Below are 7 crystals that contain strontium with their minimum direct gap and effective electron mass, as calculated using the unnamed plane-wave code with r2SCAN+rVV10. Before these calculations, all structures were relaxed using PBE.

| crystal | structure | minimum direct gap (eV) | electron mass (mₑ) |
|---|---|---|---|
| SrCdAg4O4 | C2 | 0.9 | 0.51 |
| SrCaAg4O4 | C2 | 1.7 | 0.95 |
| BaSrAg4O4 | C2 | 1.8 | 0.98 |
| SrCaSn2O6 | Pmm2 | 2.5 | 0.22 |
| SrCaTi2O6 | Pmm2 | 2.8 | 0.70 |
| SrCaZr2O6 | Pmm2 | 4.2 | 0.68 |
| SrCaHf2O6 | Pmm2 | 4.6 | 0.66 |

Of all entries, SrCaHf2O6 has the largest minimum direct gap at 4.6 eV, while SrCdAg4O4 has the smallest at 0.9 eV. No clear relation between effective electron mass and minimum direct gap shows up in this table.